Crystals of space group R-3m that contain zinc: volume per atom and density

So far, 6 crystals of space group R-3m that contain zinc have been calculated with PBE+D3 in CP2K, and their volume per atom and density are listed in the table. Mean atomic masses were taken from the formulas, not from the calculations.

```json
[
  {"crystal": "LiZn", "volume per atom (Å³)": 13.91, "density (g/cm³)": 4.32, "mean atomic mass (u)": 36},
  {"crystal": "ZnAl", "volume per atom (Å³)": 15.19, "density (g/cm³)": 5.05, "mean atomic mass (u)": 46},
  {"crystal": "MgZnO2", "volume per atom (Å³)": 9.82, "density (g/cm³)": 5.14, "mean atomic mass (u)": 30},
  {"crystal": "Sr2Zn4InTl", "volume per atom (Å³)": 23.28, "density (g/cm³)": 6.74, "mean atomic mass (u)": 94},
  {"crystal": "ZnPb3S4", "volume per atom (Å³)": 23.66, "density (g/cm³)": 7.15, "mean atomic mass (u)": 102},
  {"crystal": "Zn", "volume per atom (Å³)": 14.92, "density (g/cm³)": 7.28, "mean atomic mass (u)": 65}
]
```

For volume per atom, the range runs from 9.82 Å³ for MgZnO2 up to 23.66 Å³ for ZnPb3S4. Crystals with a higher mean atomic mass mostly have a larger volume per atom as well, though not in every case. Against this trend, Zn has a higher mean atomic mass than ZnAl (65 u and 46 u), but its volume per atom of 14.92 Å³ is smaller than the 15.19 Å³ of ZnAl.